## Table of crystals that contain strontium with density, band gap and effective hole mass

We calculate density, band gap and effective hole mass for 10 crystals that contain strontium with r2SCAN, running the unnamed code, and list the results below.

| crystal | structure | density (g/cm³) | band gap (eV) | hole mass (mₑ) |
|---|---|---|---|---|
| SrHgO2 | Pnma | 8.40 | 0.782 | 0.7 |
| SrCu4PbO4 | I-4m2 | 6.89 | 1.581 | 0.9 |
| SrBiSbO6 | P312 | 6.21 | 2.285 | 4.0 |
| BaSr2O3 | Cmcm | 5.51 | 3.177 | 0.9 |
| Ba3SrO8 | Immm | 5.44 | 2.883 | 2.8 |
| Ba2Na4SrCaBi4 | C2/m | 5.41 | 0.508 | 0.1 |
| Sr3VO4 | Pm-3m | 5.07 | 2.287 | 3.9 |
| Sr3Al2O6 | I4/mmm | 4.83 | 2.640 | 1.1 |
| SrMgO4 | P2_1/c | 4.07 | 3.311 | 2.5 |
| SrCa2F6 | P-3m1 | 3.63 | 7.739 | 2.6 |

The table shows the band gap mostly running against the density: higher density, smaller band gap. Compare SrBiSbO6 with Ba2Na4SrCaBi4: the density of SrBiSbO6 is higher (6.21 g/cm³ against 5.41 g/cm³), and still its band gap is larger, at 2.285 eV against 0.508 eV. SrHgO2 has the highest density in the table, at 8.40 g/cm³, and SrCa2F6 the lowest, at 3.63 g/cm³.